Band gap on the k-point mesh and maximum atomic spin moment of crystals that contain nickel

Let us work through a set of 8 crystals that contain nickel. Their band gap on the k-point mesh and maximum atomic spin moment were calculated with VASP 6.6.1 at the r2SCAN level and are listed below. The atomic positions and cell shapes were taken from a relaxation with PBE+U. A gap below 0.1 eV counts as zero. The mean atomic mass needs no calculation of the electronic structure. The formula is enough to give it.

| crystal | mean atomic mass (u) | gap on the k-point mesh (eV) | max. spin moment of an atom (μB) |
|---|---|---|---|
| Sr2GaNiF9 (P2_1) | 37 | 3.26 | 1.8 |
| AlNiAg2F7 (Imma) | 39 | 2.19 | 1.8 |
| Mn2NiWO6 (R3) | 45 | 1.38 | 4.5 |
| CaTi4Ni3O12 (Im-3) | 30 | 1.26 | 1.7 |
| AlNi3B6O15 (R3) | 20 | 0.61 | 1.1 |
| K4V2NiO6 (C2/m) | 32 | 0.21 | 1.6 |
| Ni2Ag2F7 (C2/m) | 42 | 0.00 | 1.8 |
| Cr3Co2NiO8 (R-3m) | 33 | 0.00 | 2.8 |

If we sort by maximum atomic spin moment, Mn2NiWO6 comes out on top with 4.5 μB and AlNi3B6O15 ends up last with 1.1 μB. In most rows, the mean atomic mass is higher when the maximum atomic spin moment is larger. This is a tendency rather than a strict rule. A departure from this is found for Cr3Co2NiO8 and AlNiAg2F7. Although the maximum atomic spin moment of Cr3Co2NiO8 is larger (2.8 μB versus 1.8 μB), its mean atomic mass is lower (33 u versus 39 u).